Calculated lattice parameter b and lattice parameter a for crystals of space group Aem2 that contain arsenic

Below are lattice parameter b and lattice parameter a for 14 crystals of space group Aem2 that contain arsenic. All values come from r2SCAN calculations run in VASP.

| crystal | b (Å) | a (Å) |
|---|---|---|
| CdPbAs2 | 8.8291 | 8.797 |
| Cd2GeSnAs4 | 8.5112 | 8.534 |
| CdSnAs2 | 8.6806 | 8.678 |
| GaInAs2 | 8.3251 | 8.348 |
| ZnGeAs2 | 8.0320 | 8.022 |
| MgIn2SnAs4 | 8.5902 | 8.587 |
| MgGa2SiAs4 | 7.9840 | 8.030 |
| Cd2SiSnAs4 | 8.4977 | 8.516 |
| Al2Ga2SbAs2P | 8.1239 | 8.121 |
| CdGeAs2 | 8.3832 | 8.429 |
| CdSiAs2 | 8.2207 | 8.339 |
| Zn2GeSnAs4 | 8.1711 | 8.161 |
| CuAg2AsS4 | 8.4528 | 7.849 |
| MgZnSn2As4 | 8.4316 | 8.432 |

No crystal in the table exceeds the lattice parameter a of CdPbAs2, 8.797 Å, and none falls below that of CuAg2AsS4, 7.849 Å. Crystals with larger lattice parameters b mostly have larger lattice parameters a as well. The trend does not always hold. CuAg2AsS4 has a larger lattice parameter b than CdSiAs2 (8.4528 Å against 8.2207 Å), yet its lattice parameter a is smaller: 7.849 Å compared with 8.339 Å.